# Calculated density, lattice parameter a and band gap for crystals with the rock-salt structure

The 14 crystals with the rock-salt structure in this table are compared by density, lattice parameter a and band gap. The calculations used AM05 and were run in ABINIT 10.8.3.

| crystal | density (g/cm³) | a (Å) | band gap (eV) |
|---|---|---|---|
| PbSe | 8.3 | 6.13 | 0.3 |
| PbS | 7.7 | 5.92 | 0.3 |
| AgF | 7.1 | 4.92 | 0.0 |
| SnSe | 6.2 | 5.96 | 0.0 |
| BaO | 6.0 | 5.53 | 2.0 |
| TlCl | 6.0 | 6.44 | 2.4 |
| SrO | 5.1 | 5.14 | 3.3 |
| SrSe | 4.6 | 6.22 | 2.1 |
| GeS | 4.6 | 5.34 | 0.0 |
| BN | 3.9 | 3.48 | 1.4 |
| SrS | 3.7 | 6.00 | 2.4 |
| CsBr | 3.6 | 7.34 | 4.4 |
| RbBr | 3.2 | 6.97 | 4.3 |
| NaCl | 2.1 | 5.69 | 5.0 |

The band gap decreases at each step of the series SrO 3.3 eV, SrS 2.4 eV, SrSe 2.1 eV, in which only one element changes, moving down a group of the periodic table. With some exceptions, the crystals with higher densities are those with smaller band gaps. TlCl and BN run against this tendency. Although the density of TlCl is higher, 6.0 g/cm³ as against 3.9 g/cm³, its band gap (2.4 eV) is larger than that of BN (1.4 eV).

Measured band gaps are usually larger than those calculated with AM05.